Below are the band gap and density for 16 crystals of space group Cm that contain sulfur. I obtained every value from rVV10 calculations run in the unnamed plane-wave code.

| crystal | band gap (eV) | density (g/cm³) |
|---|---|---|
| Cd3Sn3Te3SeS2 | 0.00 | 6.1 |
| Ga4Te3S | 0.41 | 4.9 |
| Ge4Sn2Pb2SeS7 | 0.97 | 5.3 |
| ReMo3Se2S6 | 0.00 | 6.0 |
| PtGe4Te4S | 0.00 | 6.4 |
| Sn2TeSeS2 | 0.00 | 5.2 |
| Pt2ReSnS8 | 0.00 | 6.4 |
| MoSnSe2S2 | 0.00 | 5.1 |
| W2MoS6 | 0.91 | 6.5 |
| Sc2TeSeS | 0.25 | 4.3 |
| Ga4SeS3 | 0.91 | 4.1 |
| W2Mo2Te5Se2S | 0.64 | 7.9 |
| TaMoS4 | 0.00 | 5.9 |
| ZrTi3Se4S4 | 0.00 | 4.2 |
| Ti3TeS5 | 0.00 | 3.8 |
| BiSb2AsS6 | 0.63 | 4.7 |

Knowing the density of a crystal here tells me little about its band gap.